Band gaps across crystals that contain zinc

We calculated band gaps for 12 crystals that contain zinc with vdW-DF-cx, using SIESTA. The table gives the results. Before the calculations, each structure was relaxed with PBE. The mean atomic mass is derived from the formula rather than computed.

| crystal | mean atomic mass (u) | band gap (eV) |
|---|---|---|
| Zn2GeSbP (P4mm) | 71 | 0.0 |
| ZnFeSeS (Cm) | 58 | 0.0 |
| MgHfZn4 (Pmma) | 77 | 0.0 |
| Zn2Hg2TeSeS2 (Pm) | 100 | 0.2 |
| ZnSnN2 (Pna2_1) | 53 | 0.2 |
| Zn2CdHgS4 (P3m1) | 72 | 0.7 |
| ZnNiC2O6 (R-3) | 24 | 1.5 |
| MgZnO2 (Pm) | 30 | 1.8 |
| ZnBe3Te2S2 (R3m) | 51 | 1.9 |
| Ba3Nb2ZnO9 (P-3m1) | 54 | 2.8 |
| Mg4ZnO5 (R-3m) | 24 | 3.3 |
| ZnSiN2 (Pna2_1) | 30 | 3.3 |

A larger band gap generally goes with a lower mean atomic mass in this set. One exception is Ba3Nb2ZnO9 compared with ZnNiC2O6: its band gap is larger (2.8 eV against 1.5 eV), but its mean atomic mass is higher (54 u against 24 u). The tendency also fails for Zn2Hg2TeSeS2 and Zn2GeSbP. With band gap values of 0.2 eV and 0.0 eV, Zn2Hg2TeSeS2 has the larger band gap, yet its mean atomic mass, 100 u, is higher than that of Zn2GeSbP, 71 u. Averaged over the 4 crystals that contain oxygen, the band gap is 2.4 eV. For the rest it is 0.8 eV.